**Mean nearest-neighbour distance, electron affinity, surface energy and minimum direct gap computed for films that contain phosphorus**

We calculated the mean nearest-neighbour distance, electron affinity, surface energy and minimum direct gap of 10 films that contain phosphorus with r2SCAN, using the unnamed plane-wave code, and the results are collected in the following table.

| crystal | crystal structure | film | mean nearest-neighbour distance (Å) | electron affinity (eV) | surface energy (J/m²) | minimum direct gap (eV) |
|---|---|---|---|---|---|---|
| Al5As2P3(010) | Imm2 | 9.8 Å | 2.37 | 4.53 | 0.88 | 1.562 |
| AlGa3InP5(11-20) | R3m | 7.8 Å | 2.35 | 4.06 | 0.83 | 1.897 |
| Ga2AsP(11-20) | R3m | 7.8 Å | 2.36 | 4.00 | 0.78 | 1.958 |
| BaCdPF(100) | P4/nmm | 10.9 Å | 2.59 | 2.50 | 0.74 | 1.411 |
| GaInP2(11-20) | P3m1 | 8.0 Å | 2.38 | 3.68 | 0.64 | 2.132 |
| Ga3Sb2P(010) | Imm2 | 6.2 Å | 2.47 | 4.75 | 0.63 | 0.588 |
| Ga6Sb2AsP3(100) | C2 | 12.3 Å | 2.41 | 4.00 | 0.62 | 1.111 |
| Al3In3SbAs3P2(10-10) | P31m | 18.6 Å | 2.47 | 3.77 | 0.61 | 1.393 |
| In5Sb2P3(100) | Imm2 | 6.5 Å | 2.60 | 4.41 | 0.59 | 0.939 |
| Ba3P4(010) | Fdd2 | 9.2 Å | 2.64 | 1.98 | 0.52 | 0.807 |

The data indicate an inverse tendency: where the mean nearest-neighbour distance is larger, the minimum direct gap is mostly smaller. Not all crystals follow this pattern. The mean nearest-neighbour distance is larger for BaCdPF(100) (2.59 Å) than for Ga6Sb2AsP3(100) (2.41 Å), whereas the minimum direct gap of BaCdPF(100) (1.411 eV) is larger than that of Ga6Sb2AsP3(100) (1.111 eV). Separating the 4 crystals that contain antimony from the others gives mean values of the minimum direct gap of 1.008 eV and 1.628 eV, respectively. Among the crystals considered, GaInP2(11-20) has the largest minimum direct gap (2.132 eV) and Ga3Sb2P(010) the smallest (0.588 eV).